The minimum direct gap and volume per atom of crystals that contain gallium

Below are calculated values for 8 crystals that contain gallium. The table gives the minimum direct gap and volume per atom, computed with PBE in VASP. The mean atomic mass comes from the formula, not from the calculations.

```
crystal             minimum direct gap (eV)  volume per atom (Å³)  mean atomic mass (u)
GaInTe3 (Cc)                          0.879                 35.32                113.47
Ga2CdTe4 (I-4)                        1.031                 33.66                108.89
Al2Ga4As3P3 (P3m1)                    0.812                 22.23                 54.21
Ga6AsP5 (Pmm2)                        1.250                 21.29                 54.01
Al5GaP5N (Cm)                         0.839                 18.86                 31.13
Al2GaF9 (P-3m1)                       6.067                 12.69                 24.56
YAlGa4N6 (Cm)                         2.111                 12.50                 39.90
Sc2AlGaO6 (R-3)                       4.658                 10.58                 28.26
```

- At the top of the range in volume per atom is GaInTe3, with 35.32 Å³. At the bottom is Sc2AlGaO6, with 10.58 Å³.
- The mean atomic mass and the volume per atom tend to rise together. A higher mean atomic mass usually comes with a larger volume per atom.
- Compare YAlGa4N6 with Al5GaP5N. The mean atomic mass is 39.90 u for YAlGa4N6 and 31.13 u for Al5GaP5N. The volume per atom is 12.50 Å³ for YAlGa4N6 and 18.86 Å³ for Al5GaP5N, so it is smaller for the crystal with the higher mean atomic mass.
- Of the crystals in the table, 5 contain aluminium. They average 15.37 Å³ in volume per atom. The remaining crystals average 30.09 Å³.